**Computed mean nearest-neighbour distance, density of states near the Fermi level and Fermi velocity for crystals of two elements**

We calculate the mean nearest-neighbour distance, density of states near the Fermi level and Fermi velocity of 10 crystals of two elements with PBEsol, using VASP, and collect the results in the table below.

```
crystal            mean nearest-neighbour distance (Å)  DOS within 0.2 eV of the Fermi level (states/eV per atom)  mean Fermi velocity (×10⁵ m/s)
HfSi (rock salt)                                  2.65                                                      0.270                             4.4
MgCd (CsCl type)                                  2.99                                                      0.338                            12.5
LiSi2 (CdI2 type)                                 2.49                                                      0.382                             5.7
ScGa2 (P6/mmm)                                    2.63                                                      0.385                             5.7
SiGe2 (I4/mmm)                                    2.70                                                      0.426                            12.0
Ti2S (CdI2 type)                                  2.38                                                      0.543                             2.2
CrSe (wurtzite)                                   2.47                                                      0.676                             3.2
FeMo2 (CdI2 type)                                 2.58                                                      0.722                             4.8
NbAg (R-3m)                                       2.81                                                      0.855                             5.7
LiC (zinc blende)                                 2.03                                                      1.144                             3.6
```

Crystals with a larger mean nearest-neighbour distance tend to have a higher Fermi velocity as well, although the trend is not strict. Compared with LiSi2, HfSi has a larger mean nearest-neighbour distance (2.65 Å against 2.49 Å) but a lower Fermi velocity (4.4 ×10⁵ m/s against 5.7 ×10⁵ m/s), contrary to the trend. Of all crystals listed, MgCd shows the largest mean nearest-neighbour distance, at 2.99 Å, while LiC shows the smallest, at 2.03 Å.